### Elastic constant C12 and net spin moment per atom for a set of crystals of the Cu3Au type

The table below lists the elastic constant C12 and net spin moment per atom of 6 crystals of the Cu3Au type, as calculated with r2SCAN in the unnamed plane-wave code.

| crystal | C12 (GPa) | net moment per atom (μB) |
|---|---|---|
| VAu3 | 124.47 | 0.89 |
| VPt3 | 191.47 | 0.33 |
| CoCu3 | 137.15 | 0.43 |
| Fe3As | 129.49 | 2.14 |
| Ni3Pt | 175.33 | 0.71 |
| AlNi3 | 165.75 | 0.22 |

As a rule, though with some exceptions, the crystals with a larger net spin moment per atom are those with a lower elastic constant C12. One departure concerns VPt3 and AlNi3. With a net spin moment per atom of 0.33 μB, VPt3 exceeds AlNi3 (0.22 μB), while its elastic constant C12, at 191.47 GPa, is higher than that of AlNi3, at 165.75 GPa. Of the crystals listed, VPt3 has the highest elastic constant C12, at 191.47 GPa, and VAu3 the lowest elastic constant C12, at 124.47 GPa.